The table below lists the gap between filled and empty levels, distance to the site's neighbours and maximum atomic spin moment of 6 point defects in crystals that contain sulfur, calculated with PBEsol in GPAW.

| crystal | crystal structure | defect | gap between filled and empty levels (eV) | mean distance to neighbours (Å) | max. spin moment of an atom (μB) |
|---|---|---|---|---|---|
| MnCdS2 | R3m | 14.3% In | 0.000 | 2.580 | 4.11 |
| BaS | I4/mmm | 12.5% Sb, +1% biaxial strain in the (001) plane | 0.000 | 3.320 | 0.23 |
| InS | – | 12.5% P, sheet | 0.031 | 2.483 | 0.17 |
| CuCSN | R3m | 25% Co | 0.290 | 1.848 | 1.47 |
| MnZnS2 | P3m1 | Sn-doped, cell of 36 atoms | 0.316 | 2.694 | 4.20 |
| As2S3 | – | Cl-doped, sheet, cell of 20 atoms | 0.595 | 2.757 | 0.26 |

Within this set, knowing the maximum atomic spin moment of a crystal says little about its gap between filled and empty levels.